Listed here are 9 crystals of space group I-4m2 with their lattice parameter a, density and band gap. I obtained every value from PBE+D3(BJ) calculations run in GPAW.

| crystal | a (Å) | density (g/cm³) | band gap (eV) |
|---|---|---|---|
| Al2GaSb3 | 4.35 | 4.7 | 0.800 |
| Ga3BiAs2 | 4.19 | 6.1 | 0.000 |
| Al3As2P | 3.96 | 3.3 | 1.434 |
| Ga3As2P | 3.98 | 4.8 | 0.795 |
| In3As2P | 4.27 | 5.3 | 0.000 |
| In3SbAs2 | 4.42 | 5.6 | 0.000 |
| ZnHg2SeS2 | 4.08 | 6.8 | 0.000 |
| Al2GaN3 | 3.15 | 4.2 | 3.092 |
| Al2GaAs3 | 4.02 | 4.2 | 1.294 |

At the top end of lattice parameter a is In3SbAs2 with 4.42 Å. At the bottom end is Al2GaN3 with 3.15 Å. As a rule, a larger band gap goes with a smaller lattice parameter a here, with some exceptions. Al2GaSb3 and ZnHg2SeS2 go against this: Al2GaSb3 has the larger band gap of the two (0.800 eV against 0.000 eV), yet its lattice parameter a is larger (4.35 Å against 4.08 Å). Averaged over the 4 crystals that contain aluminium, the lattice parameter a is 3.87 Å. For the rest it is 4.19 Å. I find a steady increase in lattice parameter a as one element moves down its group: Al3As2P 3.96 Å, Ga3As2P 3.98 Å, In3As2P 4.27 Å.

As is usual with PBE+D3(BJ), the calculated band gaps are likely smaller than the measured ones.